Calculated values of density and volume per atom are reported here for 12 crystals of space group Pmm2. They were obtained with UPET 0.3.1 at the PET-OMat-S+D3(BJ) level. The mean atomic mass listed in the table is not a calculated quantity but follows directly from the chemical formula.

```
crystal        density (g/cm³)  volume per atom (Å³)  mean atomic mass (u)
Zr3HfO8                    7.1                 11.24                  48.3
CdHgTeSe                   6.7                 31.99                 129.9
Ta2NbPO10                  6.6                 11.67                  46.1
Zn2BeHgTe2Se2              6.2                 25.10                  94.2
Sc2GaInN4                  6.1                 11.23                  41.3
ScAgTeS                    5.9                 22.16                  78.1
BeCdTeSe                   5.5                 24.83                  82.0
In4SbAs2P                  5.4                 29.27                  95.2
MgZn3O4                    4.9                 12.07                  35.6
AlGaSbAs                   4.7                 25.84                  73.3
ZnCd3S4                    4.7                 23.62                  66.4
RbYTeO                     4.0                 32.96                  79.5
```

- Crystals with a higher mean atomic mass generally also have a larger volume per atom, although the trend is not without exceptions.
- Zr3HfO8 and MgZn3O4 provide a counterexample. The mean atomic mass of Zr3HfO8 is higher (48.3 u against 35.6 u), but the volume per atom of Zr3HfO8 is smaller (11.24 Å³ against 12.07 Å³).
- Zn2BeHgTe2Se2 and RbYTeO also run counter to the trend: although the mean atomic mass of Zn2BeHgTe2Se2 is higher (94.2 u compared with 79.5 u), its volume per atom, at 25.10 Å³, is smaller than that of RbYTeO, at 32.96 Å³.